Point defects in crystals that contain lithium, with calculated maximum gap near the Fermi level and maximum atomic spin moment

This table gives the maximum gap near the Fermi level and maximum atomic spin moment of 14 point defects in crystals that contain lithium. The values come from r2SCAN calculations run in the unnamed plane-wave code. These calculations start from structures relaxed with PBE.

<table>
<tr><th>crystal</th><th>crystal structure</th><th>defect</th><th>max. gap near the Fermi level (eV)</th><th>max. spin moment of an atom (μB)</th></tr>
<tr><td>NaLiNbSbO6</td><td>R3</td><td>Mo-doped, cell of 40 atoms</td><td>2.17</td><td>0.401</td></tr>
<tr><td>LiF</td><td>rock salt</td><td>F vacancy, cell of 53 atoms</td><td>6.14</td><td>0.016</td></tr>
<tr><td>Li4SiO4</td><td>P-1</td><td>N-doped, cell of 36 atoms</td><td>3.23</td><td>0.520</td></tr>
<tr><td>LiCoO2</td><td>R-3m</td><td>Sn-doped, +2% biaxial strain in the (0001) plane, cell of 52 atoms</td><td>1.51</td><td>0.170</td></tr>
<tr><td>Li2TiCoO4</td><td>C2/m</td><td>25% Ni</td><td>0.60</td><td>2.363</td></tr>
<tr><td>Li2MgMn3O8</td><td>R-3m</td><td>Li vacancy, cell of 55 atoms</td><td>1.82</td><td>2.572</td></tr>
<tr><td>LiCrO2</td><td>C2/m</td><td>N-doped, cell of 32 atoms</td><td>1.74</td><td>2.393</td></tr>
<tr><td>NaLiCr2O4</td><td>P-1</td><td>Pb-doped, cell of 32 atoms</td><td>0.85</td><td>2.450</td></tr>
<tr><td>Li2TiF6</td><td>P4_2/mnm</td><td>F vacancy (site 1 of 2), cell of 35 atoms</td><td>4.94</td><td>0.429</td></tr>
<tr><td>Na2LiRh3O6</td><td>C2/m</td><td>P-doped, cell of 36 atoms</td><td>0.99</td><td>0.143</td></tr>
<tr><td>Li2Mn3CdO8</td><td>R-3m</td><td>Li vacancy, cell of 27 atoms</td><td>1.61</td><td>2.585</td></tr>
<tr><td>LiAgCl2</td><td>Pmn2_1</td><td>Cl interstitial, +0.5% biaxial strain in the (001) plane, cell of 33 atoms</td><td>2.60</td><td>0.233</td></tr>
<tr><td>Na4Li2MnCl8</td><td>I4/mmm</td><td>far pair of Br dopants, cell of 30 atoms</td><td>3.69</td><td>4.459</td></tr>
<tr><td>Li2TaNbO6</td><td>R3</td><td>H interstitial, cell of 41 atoms</td><td>3.56</td><td>0.301</td></tr>
</table>

The largest value of the maximum gap near the Fermi level is 6.14 eV, for the F vacancy in LiF. The smallest is 0.60 eV, for Li2TiCoO4 with 25% Ni. In this table, the maximum atomic spin moment does not follow the maximum gap near the Fermi level in any clear way. A mean maximum gap near the Fermi level of 1.81 eV holds for the 10 crystals that contain oxygen. The remaining crystals give a mean of 4.34 eV.